**A table of volume per atom and density for crystals of space group P4/mbm**

The table below lists the volume per atom and density of 8 crystals of space group P4/mbm, all calculated with PBE in the unnamed plane-wave code.

| crystal | volume per atom (Å³) | density (g/cm³) |
|---|---|---|
| MoN2 | 8.6 | 7.97 |
| Nb3Si2O | 14.4 | 6.75 |
| Sn2As3 | 23.3 | 6.58 |
| BiP2 | 25.6 | 5.86 |
| La2O | 28.1 | 5.79 |
| As | 22.1 | 5.64 |
| Si3B2 | 11.5 | 3.06 |
| Si | 17.1 | 2.72 |

Looking at the density, the two ends are MoN2 (7.97 g/cm³) and Si (2.72 g/cm³). In this table we could not see any clear relation between the volume per atom and the density. In terms of per-atom quantities, density is just mass divided by volume. Taking the mean atomic mass in u and the volume per atom in Å³, we multiply their ratio by 1.6605 to get g/cm³. The 3 crystals that contain silicon have a mean density of 4.18 g/cm³, compared with 6.37 g/cm³ for the others.